## Calculated volume per atom, density and Young's modulus of crystals of space group P4/mmm

Calculations with vdW-DF-C09 in SIESTA 5.4.2 yield the volume per atom, density and Young's modulus of the 9 crystals of space group P4/mmm in the table. The mean atomic mass comes from the formula, not from the calculations.

\begin{tabular}{lrrrr}
\hline
crystal & volume per atom (Å³) & density (g/cm³) & mean atomic mass (u) & Young's modulus (GPa) \\
\hline
WSO2 & 17.0 & 6.0 & 61.97 & 231.8 \\
AgAu & 17.1 & 14.8 & 152.42 & 97.3 \\
Ca2SO & 18.5 & 2.9 & 32.05 & 131.6 \\
Ni2CN & 8.3 & 7.2 & 35.85 & 212.0 \\
WS2O & 20.7 & 5.3 & 65.99 & 165.0 \\
YH2F & 19.3 & 2.4 & 27.48 & 52.2 \\
CaSn3Se2S2 & 25.6 & 5.0 & 77.28 & 81.3 \\
HfTiPb2O6 & 13.1 & 9.4 & 73.68 & 249.4 \\
RbTlH2 & 20.1 & 6.0 & 72.97 & 30.7 \\
\hline
\end{tabular}

As a tendency, crystals whose Young's modulus is higher have a smaller volume per atom. The tendency does not hold for WS2O and AgAu: the Young's modulus of WS2O is higher (165.0 GPa against 97.3 GPa), but its volume per atom, 20.7 Å³, is larger than that of AgAu, 17.1 Å³. Of the crystals listed, HfTiPb2O6 has the highest Young's modulus, at 249.4 GPa, and RbTlH2 the lowest Young's modulus, at 30.7 GPa. For the 4 crystals that contain oxygen, the Young's modulus averages 194.4 GPa. The remaining crystals average 94.7 GPa.